In this example, MACE 0.3.16 and MACE-MPA-0 were used to calculate the bulk moduli for 7 crystals that contain aluminium, and the results are collected in the table below. The mean atomic mass in the table is not a calculated result. It follows directly from the chemical formula.

```
crystal        structure  mean atomic mass (u)  bulk modulus (GPa)
Al6Co5Rh          P4/mmm                    47                 191
TiAl2Co2W          P-4m2                    67                 187
MnAl2Mo3            P4mm                    66                 180
Al2GaCo2            P3m1                    48                 131
ScAlGa6In4N12         Cm                    47                 127
Al2B3As5              C2                    46                  83
Al5Ag               P2/m                    40                  82
```

Looking down the column, Al6Co5Rh has the highest bulk modulus in the table (191 GPa), while Al5Ag has the lowest (82 GPa). As a general pattern, the bulk modulus tends to be higher where the mean atomic mass is higher. Some crystals may not follow it. Exceptions do occur, such as MnAl2Mo3 compared with Al6Co5Rh. With 66 u against 47 u, MnAl2Mo3 has the higher mean atomic mass, but its bulk modulus (180 GPa) is lower than that of Al6Co5Rh (191 GPa). Here is another way to group the data. Taking only the 3 crystals that contain cobalt, the mean bulk modulus is 170 GPa. All the others give 118 GPa.